# Computed density and volume per atom for crystals that contain lithium

The table below lists the density and volume per atom of 12 crystals that contain lithium, calculated with PET-OMat-S in UPET. Mean atomic masses were taken from the formulas, not from the calculations.

```
crystal,structure,mean atomic mass (u),density (g/cm³),volume per atom (Å³)
NaLi2LaBi2,P-3m1,99.0,6.25,26.29
Li2Sn5,P4/mbm,86.8,6.01,23.99
Li2CdSn,Heusler,61.2,5.35,19.02
NaLi2Hg,Heusler,59.4,4.78,20.63
LiTaN2,R-3m,54.0,7.08,12.66
Li2CuSn,F-43m,49.0,5.23,15.58
Ca2Li2SbAs,P4mm,48.5,2.64,30.43
LiAgCl2,P3m1,46.4,3.17,24.30
Na3LiScNbN4,Pm,27.0,2.76,16.25
Li2Mn3NiO8,R-3m,26.1,4.25,10.20
Li4MnCo3O8,P2/m,24.2,4.70,8.55
Li5Zn2,R-3m,23.6,2.44,16.06
```

Crystals with a higher mean atomic mass mostly have a higher density as well. One pair that goes against it is Ca2Li2SbAs (mean atomic mass 48.5 u, density 2.64 g/cm³) and Li4MnCo3O8 (mean atomic mass 24.2 u, density 4.70 g/cm³). Ca2Li2SbAs has the higher mean atomic mass, yet its density is lower.

Ca2Li2SbAs has heavier atoms, yet it is less dense than Li4MnCo3O8. The reason is that its atoms take up more room, 30.43 Å³ against 8.55 Å³ per atom, and density is mean atomic mass over volume per atom. Likewise, Li2Sn5 has a higher mean atomic mass than LiTaN2 (86.8 u and 54.0 u), while its density is lower (6.01 g/cm³ and 7.08 g/cm³). Although the atoms of Li2Sn5 are heavier than those of LiTaN2, it is the less dense of the two, because its volume per atom of 23.99 Å³ is larger than the 12.66 Å³ of LiTaN2.